**Films that contain chlorine: electron affinity, minimum direct gap and ionisation energy**

For 8 films that contain chlorine, we calculated the electron affinity, minimum direct gap and ionisation energy with HSE06@PBE in GPAW, and the results are gathered in the table below. The crystal structures were not relaxed with the same method. That step had already been done with PBE.

<table>
<tr><th>crystal</th><th>crystal structure</th><th>film</th><th>electron affinity (eV)</th><th>minimum direct gap (eV)</th><th>ionisation energy (eV)</th></tr>
<tr><td>Cs2PbCl6(110)</td><td>Fm-3m</td><td>7.7 Å</td><td>5.59</td><td>2.740</td><td>8.33</td></tr>
<tr><td>K2PdCl6(111)</td><td>Fm-3m</td><td>5.7 Å</td><td>5.17</td><td>2.743</td><td>7.89</td></tr>
<tr><td>Tl2SnCl6(111)</td><td>Fm-3m</td><td>17.8 Å</td><td>4.51</td><td>3.836</td><td>8.28</td></tr>
<tr><td>NaAgCl2(110)</td><td>–</td><td>8 Å, Ag at the surface</td><td>4.03</td><td>3.999</td><td>7.76</td></tr>
<tr><td>CsAgCl2(001)</td><td>Cmcm</td><td>5.8 Å</td><td>2.30</td><td>4.347</td><td>6.64</td></tr>
<tr><td>Ca2NCl(11-20)</td><td>P-3m1</td><td>7.2 Å</td><td>1.54</td><td>1.794</td><td>3.31</td></tr>
<tr><td>CsTlBrCl(110)</td><td>P4mm</td><td>6.9 Å</td><td>1.38</td><td>4.459</td><td>5.84</td></tr>
<tr><td>KCl(110)</td><td>CsCl type</td><td>13.6 Å</td><td>1.12</td><td>5.463</td><td>6.58</td></tr>
</table>

There is a general tendency for the electron affinity to be larger in crystals whose ionisation energy is higher. Not every pair follows this. Although KCl(110) has a higher ionisation energy than Ca2NCl(11-20) (6.58 eV against 3.31 eV), its electron affinity is smaller (1.12 eV against 1.54 eV). The highest ionisation energy in the table belongs to Cs2PbCl6(110) (8.33 eV). The lowest ionisation energy belongs to Ca2NCl(11-20) (3.31 eV).